We calculated the minimum direct gap and formation energy of 13 crystals of space group P6_3/mmc with r2SCAN, using the unnamed plane-wave code. The results are collected in the table.

| crystal | minimum direct gap (eV) | formation energy (eV/atom) |
|---|---|---|
| LaAgO2 | 3.4 | -2.3708 |
| LiAlS2 | 2.8 | -1.2337 |
| AlAgS2 | 2.3 | -0.8764 |
| LiTaO2 | 2.1 | -2.5852 |
| BaPdO3 | 2.1 | -1.6417 |
| LiNbO2 | 1.8 | -2.6095 |
| MgMoN2 | 1.8 | -1.0663 |
| Zn4GaInO7 | 1.5 | -1.7637 |
| Rb3W2Cl9 | 1.4 | -1.5840 |
| BaPtS3 | 1.2 | -1.2026 |
| NaLiSe2 | 0.9 | -0.9667 |
| BaPdS3 | 0.6 | -1.1190 |
| BaHfS3 | 0.5 | -2.1026 |

Across the table, the formation energy gave no clear indication of the minimum direct gap. At the top of the range for minimum direct gap was LaAgO2 with 3.4 eV. At the bottom was BaHfS3 with 0.5 eV.